## Calculated density of states near the Fermi level, volume per atom and net spin moment per atom of crystals that contain boron

The table below lists the density of states near the Fermi level, volume per atom and net spin moment per atom of 13 crystals that contain boron, all calculated with PBEsol in VASP 6.6.1.

```
crystal    structure  DOS within 0.2 eV of the Fermi level (states/eV per atom)  volume per atom (Å³)  net moment per atom (μB)
TiCrB3          Cmcm                                                      0.477                  8.55                      0.20
FePtB2          Amm2                                                      0.447                  9.20                      0.27
Fe2WB4          Immm                                                      0.496                  8.14                      0.18
MnB             Pnma                                                      0.588                  8.08                      0.87
Fe3PtB2         Fmm2                                                      0.603                  9.66                      1.05
FeNi3B4           Pm                                                      0.421                  7.78                      0.06
Co3PdB2         Fmm2                                                      1.166                  9.19                      0.46
Mn2GaB2         Cmmm                                                      0.608                  8.94                      0.15
MnCuB8          C2/m                                                      0.288                  7.71                      0.05
FeMo2B2       P4/mbm                                                      0.538                 10.22                      0.35
FeNi3B4           Cm                                                      0.387                  7.79                      0.05
FeWMoB2         Cmmm                                                      0.520                 10.25                      0.33
MnFe2NiB4         Pm                                                      0.457                  7.81                      0.40
```

- In most cases, a crystal with a higher density of states near the Fermi level than another also has a larger net spin moment per atom.
- Not every pair follows this pattern. Although Mn2GaB2 has a higher density of states near the Fermi level than MnFe2NiB4, 0.608 states/eV per atom versus 0.457 states/eV per atom, its net spin moment per atom of 0.15 μB is smaller than that of MnFe2NiB4, which is 0.40 μB.
- With densities of states near the Fermi level of 0.603 states/eV per atom and 0.608 states/eV per atom, Fe3PtB2 and Mn2GaB2 are almost alike in this respect, but their net spin moments per atom, 1.05 μB and 0.15 μB, are clearly apart.
- The density of states near the Fermi level ranges from 0.288 states/eV per atom for MnCuB8 to 1.166 states/eV per atom for Co3PdB2.